Results for density and lattice parameter a of crystals of space group P-43m that contain nitrogen

In the table that follows, 6 crystals of space group P-43m that contain nitrogen are listed together with their density and lattice parameter a, as calculated with r2SCAN+SOC in the unnamed code. The mean atomic mass is included for comparison. It is obtained from the formula rather than from the calculations.

| crystal | mean atomic mass (u) | density (g/cm³) | a (Å) |
|---|---|---|---|
| Al4PN3 | 23 | 2.981 | 4.6539 |
| ScB3N4 | 17 | 3.551 | 3.9660 |
| ScAl3N4 | 23 | 3.317 | 4.4990 |
| In4PN3 | 67 | 6.199 | 5.2241 |
| ScGa3N4 | 39 | 5.313 | 4.5936 |
| Ga4PN3 | 44 | 5.466 | 4.7459 |

The largest lattice parameter a in the table is found for In4PN3 (5.2241 Å), and the smallest lattice parameter a for ScB3N4 (3.9660 Å). The lattice parameter a and the mean atomic mass are broadly related in the same sense, a larger lattice parameter a usually going with a higher mean atomic mass. An exception is provided by Al4PN3 and ScGa3N4. The lattice parameter a is larger for Al4PN3, at 4.6539 Å compared with 4.5936 Å, yet the mean atomic mass of Al4PN3 is lower, at 23 u compared with 39 u. In the series ScB3N4 3.9660 Å, ScAl3N4 4.4990 Å, ScGa3N4 4.5936 Å, in which a single element is replaced by the next one down its group, the lattice parameter a rises at each step. A mean lattice parameter a of 4.8746 Å is obtained for the 3 crystals that contain phosphorus, as compared with 4.3529 Å for the others.